# Table of density of states near the Fermi level and defect formation energy for silicon vacancies

Here is a table of 10 silicon vacancies with their density of states near the Fermi level and defect formation energy, all calculated with PBEsol in the unnamed code.

| crystal | crystal structure | defect | DOS within 0.4 eV of the Fermi level (states/eV per atom) | defect formation energy (eV) |
|---|---|---|---|---|
| Si9C | R3m | Si vacancy (site 3 of 9), cell of 39 atoms | 0.15 | 3.0 |
| W4Si7Ge | Amm2 | Si vacancy (site 4 of 5), cell of 35 atoms | 0.30 | 2.7 |
| CaZrCo4Si4 | C2/m | Si vacancy (site 1 of 2), cell of 29 atoms | 0.66 | 3.9 |
| CaSi2 | R-3m | Si vacancy, −1.2% biaxial strain in the (0001) plane, cell of 47 atoms | 0.29 | 2.5 |
| Si4GeC | P3m1 | Si vacancy (next to 1 Ge and 3 Si), cell of 23 atoms | 0.22 | 1.5 |
| Ti8Si7Ge | C2/m | Si vacancy (site 1 of 5), cell of 31 atoms | 0.68 | 2.3 |
| Si3C | Imm2 | Si vacancy (site 2 of 3), cell of 39 atoms | 0.12 | 1.0 |
| W2Si3Ge | Cmmm | Si vacancy (next to 2 Ge, 3 Si and 5 W), cell of 23 atoms | 0.33 | 2.5 |
| La2CuIr4Si3 | P-4m2 | Si vacancy (4-fold site), cell of 29 atoms | 0.42 | 2.6 |
| ThSi2 | I4_1/amd | Si vacancy, cell of 29 atoms | 0.67 | -0.5 |

In this table there is no clear relation between the defect formation energy and the density of states near the Fermi level. The highest defect formation energy in the table belongs to the Si vacancy in CaZrCo4Si4 (3.9 eV), and the lowest to the Si vacancy in ThSi2 (-0.5 eV). The defects are neutral, and their energies are for atoms exchanged with the pure elements.